Each of the 10 crystals of space group P-6m2 in the table was calculated with PBEsol in VASP 6.6.1, and the table gives the resulting degree of spin polarisation near the Fermi level and mean nearest-neighbour distance.

| crystal | degree of spin polarisation (%) | mean nearest-neighbour distance (Å) |
|---|---|---|
| CoRu5 | 1.62 | 2.574 |
| ZnCr4SnC2 | 3.15 | 2.149 |
| Cr4AlSnC2 | 6.54 | 2.153 |
| Ti4TaN5 | 10.71 | 2.142 |
| Co6RuW | 13.02 | 2.458 |
| Ta2Nb2CrN5 | 26.38 | 2.170 |
| CrMoN2 | 38.20 | 2.070 |
| LaNi4Au | 42.15 | 2.538 |
| FeCo2Pt | 64.92 | 2.480 |
| Ni3Pd | 80.48 | 2.464 |

Among these crystals, Ni3Pd has the highest degree of spin polarisation near the Fermi level, 80.48 %, and CoRu5 has the lowest, 1.62 %. Knowing the degree of spin polarisation near the Fermi level of a crystal in this set says little about its mean nearest-neighbour distance.